Using PW91 in GPAW, we calculated the maximum atomic spin moments of 10 crystals of four elements, and the results are collected in the table below. The structures used here come from an earlier relaxation with PBEsol, a different method from the one used for the values. The figure for mean atomic mass is no product of the calculations: the formula fixes it. Whether all of these crystals can be made is a question that calculations of this sort leave open. Some have never existed outside a computer.

```
crystal	structure	mean atomic mass (u)	max. spin moment of an atom (μB)
Fe2Co3Ni2Pt7	P4mm	126.5	2.81
BaMnSbF	P4/nmm	83.3	3.32
HfCrWN3	P3m1	76.1	2.07
Na2CeYSe4	C2/m	73.9	0.87
CaMn4ZnSe8	F-43m	68.4	3.66
Hf2TiWO8	Pm	59.7	0.34
LaFe2BiO6	R3	55.6	3.48
Sr2HfMnO6	P4/mmm	50.5	2.65
HfTiV2O8	Cmm2	38.0	0.99
V2MnNiO7	C2	29.8	4.02
```

V2MnNiO7 has the largest maximum atomic spin moment in the table, 4.02 μB, and Hf2TiWO8 the smallest maximum atomic spin moment, 0.34 μB. As far as this table goes, the mean atomic mass and the maximum atomic spin moment seem to be unrelated. If the table is split in two, the 4 crystals that contain manganese average 3.41 μB in maximum atomic spin moment, while the remaining ones average 1.76 μB.